## Band gaps across crystals of space group I4/mmm that contain nitrogen

We run r2SCAN+SOC calculations in the unnamed code on 6 crystals of space group I4/mmm that contain nitrogen and collect their band gaps in the table below. We take the crystal structures as relaxed beforehand with r2SCAN, and compute everything here on top of them. Unlike the other columns, the mean atomic mass follows from the formula rather than from the calculations.

```
crystal      mean atomic mass (u)  band gap (eV)
YSc2InN4                       44          1.028
YSc2GaN4                       38          0.880
YSc2AlN4                       33          0.747
W2MoN3                         84          0.000
MgHf4ZnI2N6                    82          0.000
HfNb2N3                        68          0.000
```

The band gap increases all the way along this series, where only one element moves down its group: YSc2AlN4 0.747 eV, YSc2GaN4 0.880 eV, YSc2InN4 1.028 eV. Band gap and mean atomic mass tend to pull in opposite directions here: a larger band gap usually comes with a lower mean atomic mass.

Compare YSc2InN4 with YSc2AlN4. With 1.028 eV against 0.747 eV, YSc2InN4 has the larger band gap, yet its mean atomic mass of 44 u comes out higher than the 33 u we find for YSc2AlN4. Group the 3 crystals that contain yttrium together, and their mean band gap comes to 0.885 eV. The rest come to 0.000 eV.